Maximum atomic spin moment and formation energy for a set of crystals of space group Pbcm

The table lists the maximum atomic spin moment and formation energy of 18 crystals of space group Pbcm, calculated with PBE in VASP 6.6.1.

| crystal | max. spin moment of an atom (μB) | formation energy (eV/atom) |
|---|---|---|
| Lu2MnAl | 3.1 | -0.140 |
| NbFe2Ge2 | 1.9 | -0.180 |
| Zr2AlFe | 1.4 | -0.271 |
| FeCoB | 2.0 | -0.282 |
| HfCrFeGe2 | 0.2 | -0.316 |
| Hf2CrGa3 | 2.1 | -0.329 |
| Hf2MnGa2Si | 3.2 | -0.380 |
| VFe2Si2 | 1.5 | -0.446 |
| HfCr2Si2 | 0.7 | -0.446 |
| HfCo2Ge2 | 0.0 | -0.452 |
| ScFe2Ge2 | 2.0 | -0.459 |
| TaMn2Si2 | 1.6 | -0.483 |
| HfAl2Co2 | 0.7 | -0.499 |
| HfV2Si2 | 0.0 | -0.543 |
| LaVSb3 | 1.3 | -0.586 |
| Y3Co2Ge2 | 0.0 | -0.626 |
| Y3Co2Si2 | 0.0 | -0.652 |
| Y3Ni2SiGe | 0.0 | -0.724 |

Of these, Lu2MnAl has the highest formation energy (-0.140 eV/atom) and Y3Ni2SiGe the lowest formation energy (-0.724 eV/atom). As a tendency, the formation energy is higher where the maximum atomic spin moment is larger. The tendency does not hold for ScFe2Ge2 against HfCrFeGe2. With a maximum atomic spin moment of 2.0 μB against 0.2 μB, ScFe2Ge2 still has a formation energy of -0.459 eV/atom, which is lower than the -0.316 eV/atom of HfCrFeGe2. Another exception follows from Hf2MnGa2Si and NbFe2Ge2. Although Hf2MnGa2Si has a larger maximum atomic spin moment (3.2 μB, against 1.9 μB for NbFe2Ge2), its formation energy is lower: -0.380 eV/atom against -0.180 eV/atom.